Density and band gap of crystals of space group I4_1md, calculated values

For this sheet I ran LDA calculations in CP2K 2026.2 on 7 crystals of space group I4_1md. The table gives the resulting density and band gap.

| crystal | density (g/cm³) | band gap (eV) |
|---|---|---|
| CaMgHN | 2.55 | 1.51 |
| Ga2S3 | 3.39 | 2.44 |
| VGeS4 | 3.86 | 0.00 |
| MgZnF4 | 4.18 | 4.44 |
| Ga2TeS2 | 4.52 | 1.87 |
| TiSnO4 | 5.84 | 1.54 |
| GeSnO4 | 6.79 | 1.32 |

Among these crystals, the density of GeSnO4 is highest, at 6.79 g/cm³, while that of CaMgHN is lowest, at 2.55 g/cm³. Knowing the band gap of a crystal in this table tells me little about its density.